# Calculated band gaps of crystals that contain oxygen

For 8 crystals that contain oxygen I computed the band gaps with HSE06. The calculations were carried out in VASP 6.6.1, and the table summarizes the results. For the geometries, I used structures relaxed beforehand with a different method, r2SCAN. The mean atomic mass is given for reference and comes from the chemical formula, not from any calculation.

| crystal | mean atomic mass (u) | band gap (eV) |
|---|---|---|
| Ba2PdO3 (Immm) | 71.51 | 1.7 |
| Ba2TiSnO6 (Pmm2) | 53.72 | 3.6 |
| WMoO6 (Cmm2) | 46.97 | 2.2 |
| BaHfN2O8 (P-3m1) | 39.32 | 5.1 |
| HfTi3O8 (Immm) | 37.51 | 3.5 |
| Ca2NbO4 (I4/mmm) | 33.87 | 0.0 |
| TiO (P-62m) | 31.93 | 0.0 |
| AlO (I4/mmm) | 21.49 | 3.7 |

Across this set, the mean atomic mass does not follow the band gap in any clear way. The 3 crystals that contain barium have a mean band gap of 3.5 eV, compared with 1.9 eV for the remaining ones.